### Table of band gaps for crystals of space group I-4m2

For 8 crystals of space group I-4m2, the band gaps given here come from r2SCAN calculations run in GPAW 26.7.0. The formula alone fixes the mean atomic mass, so this column is not a computed result.

```json
[
  {"crystal": "Au4NCl", "band gap (eV)": 0.00, "mean atomic mass (u)": 139.6},
  {"crystal": "In2BBi2P", "band gap (eV)": 0.00, "mean atomic mass (u)": 114.9},
  {"crystal": "YAlIn2N4", "band gap (eV)": 0.53, "mean atomic mass (u)": 50.2},
  {"crystal": "ZnCd2Se3", "band gap (eV)": 1.18, "mean atomic mass (u)": 87.9},
  {"crystal": "MgCd2Te3", "band gap (eV)": 1.70, "mean atomic mass (u)": 105.3},
  {"crystal": "Ge4SnC5", "band gap (eV)": 1.70, "mean atomic mass (u)": 46.9},
  {"crystal": "Al2InAsP2", "band gap (eV)": 1.85, "mean atomic mass (u)": 50.9},
  {"crystal": "LaNbSi2O8", "band gap (eV)": 2.68, "mean atomic mass (u)": 34.7}
]
```

In general, the band gap is smaller where the mean atomic mass is higher. Compare MgCd2Te3 with YAlIn2N4: the mean atomic mass is 105.3 u against 50.2 u, while the band gap is 1.70 eV against 0.53 eV, so the band gap of MgCd2Te3 is larger despite its higher mean atomic mass.